### Crystals that contain tantalum: Fermi velocities

I run WC calculations in SIESTA for 16 crystals that contain tantalum, and the table shows the resulting Fermi velocities. These values use structures that I first relax with PBEsol. The mean atomic mass is taken from the formula, not from the calculations.

| crystal | structure | mean atomic mass (u) | mean Fermi velocity (×10⁵ m/s) |
|---|---|---|---|
| TaW2 | Fmmm | 182.88 | 7.91 |
| TaNbC2 | R-3m | 74.47 | 7.46 |
| TaC | zinc blende | 96.48 | 6.92 |
| TiTaC2 | R-3m | 63.21 | 6.85 |
| TaMoN2 | P-3m1 | 76.23 | 6.22 |
| ZrTaCN | P3m1 | 74.55 | 5.22 |
| HfTaCN | P3m1 | 96.36 | 5.08 |
| TaVH | Cm | 77.63 | 4.58 |
| TaNbN2 | P-3m1 | 75.47 | 4.46 |
| TaVC2 | P-6m2 | 63.98 | 4.46 |
| Ta2RuW | P4/mmm | 161.70 | 3.84 |
| ZrTa2 | I4/mmm | 151.04 | 3.73 |
| HfTaN2 | P-6m2 | 96.86 | 3.65 |
| TaSiC2 | P3m1 | 58.26 | 3.36 |
| TaMoCN | P3m1 | 75.73 | 3.31 |
| TaCo3 | Cu3Au type | 89.44 | 2.62 |

TaW2 has the highest Fermi velocity in the table, 7.91 ×10⁵ m/s, and TaCo3 the lowest, 2.62 ×10⁵ m/s. I see no clear relation between the mean atomic mass and the Fermi velocity in this table.